The values in the table are computed ones: the distance to the site's neighbours, change in volume per atom and density of states near the Fermi level of 17 point defects in crystals that contain carbon, from PBEsol runs in VASP.

| crystal | crystal structure | defect | mean distance to neighbours (Å) | change in volume (%) | DOS within 0.4 eV of the Fermi level (states/eV per atom) |
|---|---|---|---|---|---|
| MoC | WC type | 12.5% Mn | 2.12 | -2.7 | 0.26 |
| MoSiC2 | P-4m2 | 12.5% Cr | 1.96 | -1.0 | 0.61 |
| HfTiC2 | P4/mmm | 12.5% Mn | 2.21 | -0.7 | 0.18 |
| Nb6C5 | C2/m | 20% O | 2.28 | -0.6 | 0.45 |
| ZrTa7C8 | P2/m | 12.5% N | 2.27 | -0.5 | 0.30 |
| TaNbC2 | R-3m | 6.25% N | 2.27 | -0.2 | 0.33 |
| HfTiCN | R3m | 12.5% Zr | 2.24 | 0.2 | 0.28 |
| Ti2CN | R-3m | 6.25% W | 2.13 | 0.4 | 0.33 |
| Si2GeC | P6_3mc | N-doped, cell of 32 atoms | 2.03 | 0.6 | 0.21 |
| ZrTiCN | P4mm | B-doped, cell of 32 atoms | 2.23 | 0.6 | 0.25 |
| SiC | rock salt | B-doped, cell of 54 atoms | 2.05 | 0.9 | 0.15 |
| Hf2CN | R-3m | 12.5% Sn | 2.31 | 1.3 | 0.28 |
| Nb3VC2N2 | P3m1 | 12.5% Cl | 2.32 | 2.2 | 0.42 |
| VSiC2 | R3m | Sc-doped, cell of 28 atoms | 2.17 | 2.3 | 0.40 |
| ZrTa5C6 | P-3m1 | Se-doped, cell of 48 atoms | 2.50 | 2.4 | 0.28 |
| Ta3Nb3B4C2 | P-3m1 | Cl-doped, cell of 36 atoms | 2.55 | 3.2 | 0.29 |
| Si4Ge3C | R3m | 25% In | 2.64 | 6.3 | 0.20 |

Taken side by side, the change in volume per atom and the density of states near the Fermi level of these crystals scatter without a clear pattern. Among these crystals, B-doped SiC has the lowest density of states near the Fermi level, 0.15 states/eV per atom, while MoSiC2 with 12.5% Cr has the highest density of states near the Fermi level, 0.61 states/eV per atom.